12 films that contain carbon, each with its mean nearest-neighbour distance, band gap and ionisation energy. The numbers come from my PBE calculations in VASP.

| crystal | crystal structure | film | mean nearest-neighbour distance (Å) | band gap (eV) | ionisation energy (eV) |
|---|---|---|---|---|---|
| SiCO4(010) | – | 8 Å, O at the surface | 1.41 | 5.6 | 8.515 |
| CsCSN(100) | – | 8 Å, S at the surface | 1.81 | 4.0 | 5.434 |
| Si2CN4(100) | Aea2 | 13.8 Å | 1.49 | 3.7 | 6.579 |
| Cs2TeC2SN2(100) | – | 8 Å, Te at the surface | 1.86 | 3.5 | 5.141 |
| Na4ZrCO6(100) | C2 | 9.3 Å | 1.82 | 2.8 | 4.345 |
| Al2CO(11-20) | P-6m2 | 10.4 Å | 1.95 | 2.3 | 5.241 |
| Al4C3(10-11) | R-3m | 14.4 Å | 1.97 | 1.4 | 4.282 |
| Cs2PtC2(11-20) | P-3m1 | 5.8 Å | 2.16 | 0.5 | 1.155 |
| HfTiC2(10-10) | R-3m | 3.7 Å | 2.10 | 0.4 | 3.834 |
| Si3Pb2C5(100) | C2 | 7.5 Å | 1.88 | 0.3 | 3.692 |
| MgSnTeC(11-20) | – | 8 Å, Te at the surface | 2.29 | 0.2 | 4.542 |
| CaC2(001) | Cmcm | 9.5 Å | 1.74 | 0.2 | 2.180 |

SiCO4(010) has the highest ionisation energy in the table, 8.515 eV. Cs2PtC2(11-20) has the lowest, 1.155 eV. The band gap and the ionisation energy tend to rise together in this table. Compare Cs2PtC2(11-20) and MgSnTeC(11-20). The band gap of Cs2PtC2(11-20) is larger (0.5 eV against 0.2 eV), but its ionisation energy, 1.155 eV, is lower than that of MgSnTeC(11-20), 4.542 eV. I split the table: 3 crystals contain silicon, with a mean ionisation energy of 6.262 eV. The rest have a mean of 4.017 eV.